Change in volume per atom and distance to the site's neighbours calculated for bromine-doped crystals

Using the unnamed code with PBE+D3(BJ), we computed the change in volume per atom and distance to the site's neighbours of 8 bromine-doped crystals. The results are listed in the table.

```
crystal    crystal structure                                                                defect  change in volume (%)  mean distance to neighbours (Å)
HfSe2              CdI2 type                                            Br-doped, cell of 27 atoms                 -0.21                           2.8100
HfSeS                  P-3m1                                            Br-doped, cell of 48 atoms                 -0.19                           2.7684
Sb4Te3Se3                 Pm                                            Br-doped, cell of 40 atoms                  0.33                           3.2192
WMoS4                  P-3m1                                            Br-doped, cell of 48 atoms                  0.41                           2.6308
Ga4TeSe3                P3m1                                            Br-doped, cell of 32 atoms                  0.60                           2.6827
Hf2Te2SeS                 Cm                                            Br-doped, cell of 24 atoms                  0.66                           2.7760
ZrHfSe2S2               P3m1  Br-doped, +2.4% biaxial strain in the (0001) plane, cell of 24 atoms                  1.11                           2.8126
Pt3Se4S2                P3m1                                            Br-doped, cell of 36 atoms                  2.07                           2.6409
```

Br-doped Pt3Se4S2 came out with the largest change in volume per atom, 2.07 %, and Br-doped HfSe2 with the smallest change in volume per atom, -0.21 %. Sorting the crystals by change in volume per atom did not bring them into any recognisable order of distance to the site's neighbours.